Let's look at 17 crystals of space group C2/m. We use VASP 6.6.1 with r2SCAN to calculate their density and mean nearest-neighbour distance, and the table sums them up. One column is not a calculated result: the mean atomic mass, which we read off the formula.

```
crystal,mean atomic mass (u),density (g/cm³),mean nearest-neighbour distance (Å)
CdPb3Te4,156,7.8,3.145
Pb3TeSe2,151,8.0,3.104
Cd4Te2SeS,102,6.8,2.850
TaWC2,97,14.9,2.166
WP2,82,9.2,2.384
PdPt3Si8,76,7.9,2.393
Al3NiPtRu,73,9.2,2.549
YGa3Cu4O8,43,5.9,1.895
CaBAs,42,3.2,2.255
Y2ScAl2InN6,40,5.6,2.175
Al2Cu,39,4.6,2.611
V3WO8,39,6.2,1.932
Co3NiSi8,38,5.1,2.294
CoNi4Si10,38,5.0,2.304
LaSc4AlN6,36,4.9,2.157
Sc5Al2N7,27,4.2,2.113
Li2CO3,12,2.3,1.543
```

If we scan the mean nearest-neighbour distance column, CdPb3Te4 comes out on top and Li2CO3 ends up at the bottom. If we compare any two crystals, the one with the higher mean atomic mass most often has the larger mean nearest-neighbour distance as well. One exception shows up with TaWC2 and Al2Cu: TaWC2 has the higher mean atomic mass (97 u against 39 u), and still its mean nearest-neighbour distance is smaller, 2.166 Å against 2.611 Å.